We calculated the formation energy, mean nearest-neighbour distance and density of 8 crystals that contain tin with MACE-MPA-0 in MACE. The table collects the results.

```
crystal      structure  formation energy (eV/atom)  mean nearest-neighbour distance (Å)  density (g/cm³)
ZnSn2O5           Cmcm                      −1.698                                2.032            5.869
Na8TiSn3O12         C2                      −2.022                                2.163            4.373
BaSrZrSnO6         I-4                      −2.882                                2.224            6.067
Cu2SnS3             Cc                      −0.337                                2.329            4.649
SnSb2Te2S2       I-4m2                      −0.073                                2.870            5.590
ScGe4Sn3         Pm-3m                       0.039                                2.871            6.064
AgSn8Sb           C222                       0.061                                2.964            7.003
CdSnPb4Te6       P-3m1                      −0.390                                3.203            7.480
```

The mean nearest-neighbour distance ranges from 2.032 Å for ZnSn2O5 to 3.203 Å for CdSnPb4Te6. A higher density mostly goes with a larger mean nearest-neighbour distance. Compared with Cu2SnS3, ZnSn2O5 has the higher density (5.869 g/cm³ against 4.649 g/cm³), yet its mean nearest-neighbour distance is smaller, at 2.032 Å against 2.329 Å. For BaSrZrSnO6 and ScGe4Sn3, the density is almost the same (6.067 g/cm³, 6.064 g/cm³), while the mean nearest-neighbour distance differs clearly (2.224 Å, 2.871 Å).